Crystals that contain rubidium: density and mean nearest-neighbour distance

For 10 crystals that contain rubidium, we calculated the density and mean nearest-neighbour distance with r2SCAN, using VASP 6.6.1, and collect the results here.

| crystal | density (g/cm³) | mean nearest-neighbour distance (Å) |
|---|---|---|
| Rb5Sr2Bi3 (I4/mmm) | 4.284 | 3.700 |
| RbK2BiCl6 (Fm-3m) | 2.559 | 3.005 |
| RbAuSe (Cmcm) | 6.064 | 2.781 |
| RbAl6Au4 (P-6m2) | 8.381 | 2.708 |
| RbAu3Se2 (P-3m1) | 7.780 | 2.667 |
| Cs2RbKS6 (Cm) | 3.032 | 2.590 |
| Rb3NaH4 (Fmm2) | 2.423 | 2.588 |
| CsRbZrF6 (P3m1) | 4.238 | 2.235 |
| RbHf2InO6 (P4/mmm) | 7.264 | 2.147 |
| Rb3VO8 (I-42m) | 3.788 | 1.835 |

Of all entries, Rb5Sr2Bi3 has the largest mean nearest-neighbour distance, at 3.700 Å, and Rb3VO8 the smallest, at 1.835 Å. No clear link between density and mean nearest-neighbour distance appears in these data.